**The density and band gap of some crystals of three elements**

We calculated the density and band gap of 7 crystals of three elements with r2SCAN+rVV10. The calculations were run in VASP. The results are in the table.

```
crystal           density (g/cm³)  band gap (eV)
BaTeH6 (Fm-3m)              2.413            1.6
BaTeH6 (R-3)                3.989            0.3
Tl2GeF4 (P-42m)             6.266            2.1
In3SbAs4 (I-42m)            5.332            0.0
SrSiI6 (R-3m)               4.191            0.2
Ge2SnO3 (Cmmm)              5.509            0.0
Al2GaN3 (Imm2)              4.292            3.8
```

In the table, the density ranges from 2.413 g/cm³ for BaTeH6 (Fm-3m) to 6.266 g/cm³ for Tl2GeF4. So Tl2GeF4 has the highest density and BaTeH6 (Fm-3m) the lowest density. There is no clear trend between band gap and density in this set of crystals.